I calculated the volume per atom, density and effective electron mass of 8 crystals that contain zinc with PBEsol+D3(BJ), using GPAW, and collected the results in the following table.

| crystal | structure | volume per atom (Å³) | density (g/cm³) | electron mass (mₑ) |
|---|---|---|---|---|
| CaZn2P2 | P-3m1 | 17.8 | 4.3 | 0.33 |
| LiZnP | half-Heusler | 14.7 | 3.9 | 0.31 |
| LiZnSb | half-Heusler | 19.8 | 5.4 | 0.29 |
| MgZnO2 | R3m | 11.6 | 4.3 | 0.24 |
| MgZn2SeS2 | P3m1 | 20.8 | 4.0 | 0.17 |
| Zn2CdSeS2 | P3m1 | 21.4 | 5.0 | 0.13 |
| ZnAlAsSe | R3m | 22.0 | 4.6 | 0.12 |
| ZnTe | zinc blende | 26.8 | 6.0 | 0.09 |

The effective electron mass ranged from 0.09 mₑ for ZnTe to 0.33 mₑ for CaZn2P2. Crystals with a larger volume per atom tended to have a smaller effective electron mass.

The trend was broken by CaZn2P2 and MgZnO2: although the volume per atom of CaZn2P2 (17.8 Å³) was larger than that of MgZnO2 (11.6 Å³), its effective electron mass (0.33 mₑ) was larger than that of MgZnO2 (0.24 mₑ). Splitting the table into the 3 crystals that contain selenium and the rest gave a mean effective electron mass of 0.14 mₑ for the first group and 0.25 mₑ for the second.

These calculations did not show whether all of these crystals can actually be made, and some of them exist only on paper.